What the table holds is the Debye temperature, formation energy, longitudinal speed of sound and bulk modulus of 18 crystals of space group Cm, and every value comes from a PBE calculation run in VASP.

| crystal | elastic Debye temperature (K) | formation energy (eV/atom) | longitudinal speed of sound (km/s) | bulk modulus (GPa) |
|---|---|---|---|---|
| Cs3KSe6 | 116.7 | -0.821 | 2.1 | 9.5 |
| Ge2Sn2Te3Se | 188.1 | -0.214 | 3.0 | 30.1 |
| ZnCd2Te3 | 173.0 | -0.445 | 3.3 | 37.4 |
| SnPb2SeS2 | 199.3 | -0.502 | 3.2 | 39.3 |
| ZnHg2Te2S | 165.8 | -0.264 | 3.1 | 41.8 |
| In3SbAsP | 231.1 | -0.159 | 3.9 | 46.8 |
| Cd3HgSe2S2 | 182.1 | -0.507 | 3.5 | 48.1 |
| GaIn5As6 | 243.1 | -0.252 | 4.0 | 50.2 |
| MgZn3Se4 | 256.0 | -0.832 | 4.3 | 52.8 |
| AlIn2As2P | 292.0 | -0.327 | 4.7 | 58.2 |
| Al4Sb2AsP | 344.9 | -0.322 | 5.4 | 60.1 |
| Al2Ga2SbAs2P | 342.0 | -0.330 | 5.2 | 61.3 |
| AlGaIn2AsP3 | 337.2 | -0.345 | 5.2 | 65.4 |
| In3AsPN | 279.4 | -0.032 | 4.5 | 67.5 |
| AlGa2P2N | 498.5 | -0.439 | 6.7 | 96.4 |
| ScAlIn2N4 | 464.3 | -0.642 | 6.5 | 139.9 |
| SiGe2C3 | 758.7 | 0.436 | 8.5 | 166.3 |
| ScAl2GaN4 | 658.0 | -1.159 | 8.4 | 168.3 |

As a rough rule in this table, a higher bulk modulus goes along with a higher longitudinal speed of sound, with some exceptions. Not every pair fits. With 67.5 GPa, In3AsPN has a higher bulk modulus than Al4Sb2AsP (60.1 GPa), and still its longitudinal speed of sound of 4.5 km/s is lower than that of Al4Sb2AsP, 5.4 km/s. Split the table into the 4 crystals that contain nitrogen and the others, and the mean bulk modulus is 118.0 GPa for the first group and 54.8 GPa for the second. Of all the crystals here, ScAl2GaN4 gives the highest bulk modulus, 168.3 GPa, and Cs3KSe6 the lowest bulk modulus, 9.5 GPa.